# Calculated density, volume per atom and Fermi velocity of crystals that contain zinc

Listed are 19 crystals that contain zinc together with their density, volume per atom and Fermi velocity. The values were calculated in GPAW with PBEsol.

| crystal | density (g/cm³) | volume per atom (Å³) | mean Fermi velocity (×10⁵ m/s) |
|---|---|---|---|
| Sc2ZnAl (Heusler) | 4.101 | 18.45 | 3.367 |
| ZnAl2 (CdI2 type) | 4.232 | 15.61 | 13.161 |
| ZnSiN2 (P-6m2) | 4.407 | 11.44 | 5.242 |
| ZnCdAsCl (P-6m2) | 4.966 | 24.09 | 4.094 |
| YZn (rock salt) | 5.197 | 24.65 | 3.468 |
| ZnCuTeS (R3m) | 5.559 | 21.55 | 4.853 |
| Sc2ZnSn (P4/mmm) | 5.748 | 19.79 | 3.135 |
| ZnAlIn (P4mm) | 5.817 | 19.71 | 9.750 |
| ScVZn2 (P4/mmm) | 6.010 | 15.66 | 2.022 |
| ZnSnTeC (R3m) | 6.300 | 21.33 | 5.116 |
| CaZn2Ag (Heusler) | 6.311 | 18.33 | 6.544 |
| MgZnAgSn (F-43m) | 6.834 | 19.21 | 10.364 |
| ZnCu2 (I4/mmm) | 8.830 | 12.07 | 10.443 |
| LiZnAuSn (F-43m) | 9.373 | 17.18 | 10.635 |
| YZnPt (I4mm) | 10.419 | 18.56 | 5.205 |
| Zn2HgPb (F-43m) | 10.488 | 21.32 | 11.057 |
| TiZn2Pt (Heusler) | 11.014 | 14.09 | 2.118 |
| ZnPt (NiAs type) | 13.141 | 16.46 | 5.513 |
| ZnTlPt2 (P4/mmm) | 16.848 | 16.26 | 5.306 |

The highest Fermi velocity in the table belongs to ZnAl2 (13.161 ×10⁵ m/s), the lowest to ScVZn2 (2.022 ×10⁵ m/s). Within this table, the Fermi velocity and the density show no clear relation to each other. With almost equal Fermi velocity, namely 5.205 ×10⁵ m/s for YZnPt and 5.306 ×10⁵ m/s for ZnTlPt2, the two crystals nevertheless show a clear difference in density: 10.419 g/cm³ and 16.848 g/cm³.